**Table of mean nearest-neighbour distance and work function for films that contain aluminium**

PBEsol calculations in VASP supply the mean nearest-neighbour distance and work function for the 14 films that contain aluminium of this table.

```
crystal           crystal structure                     film  mean nearest-neighbour distance (Å)  work function (eV)
Zr5Hf3Al2(11-20)                  –   8 Å, Al at the surface                                2.990                 3.6
MgAl7(11-20)                   R-3m                    7.2 Å                                2.784                 3.9
Al3Ag(010)                     R-3m                    8.7 Å                                2.734                 4.1
Al2Pd3Sn10(110)                   –   8 Å, Al at the surface                                2.671                 4.4
Ta3Al2Co(110)                     –  12 Å, Co at the surface                                2.635                 4.2
Al2Au(111)             antifluorite                   13.9 Å                                2.572                 4.3
Al7Co(010)                     C2/m                    5.7 Å                                2.567                 4.2
AlInCoAg(110)                     –   8 Å, In at the surface                                2.518                 4.4
Al2NiRh(110)                 P4/mmm                    6.2 Å                                2.475                 4.9
Al2Cu(111)             antifluorite                   13.2 Å                                2.457                 4.2
ZnAlCu3(001)                      –   8 Å, Zn at the surface                                2.453                 4.3
Al2NiPt(100)                 Pmn2_1                    4.1 Å                                2.430                 4.8
Al7As5N2(110)                     –   14 Å, N at the surface                                2.236                 4.7
Sc3Al2N5(100)                  C2/m                    8.8 Å                                1.960                 4.7
```

Al2NiRh(110) has the largest work function in the table (4.9 eV). The smallest belongs to Zr5Hf3Al2(11-20) (3.6 eV). In most cases, a crystal with a larger mean nearest-neighbour distance has a smaller work function. One exception is Al2Pd3Sn10(110). It has a larger mean nearest-neighbour distance than Al2Cu(111), 2.671 Å against 2.457 Å, but a larger work function, 4.4 eV against 4.2 eV. Al2NiRh(110) and Al7As5N2(110) form a further exception: Al2NiRh(110) has the larger mean nearest-neighbour distance (2.475 Å against 2.236 Å), yet its work function is larger than that of Al7As5N2(110) (4.9 eV against 4.7 eV).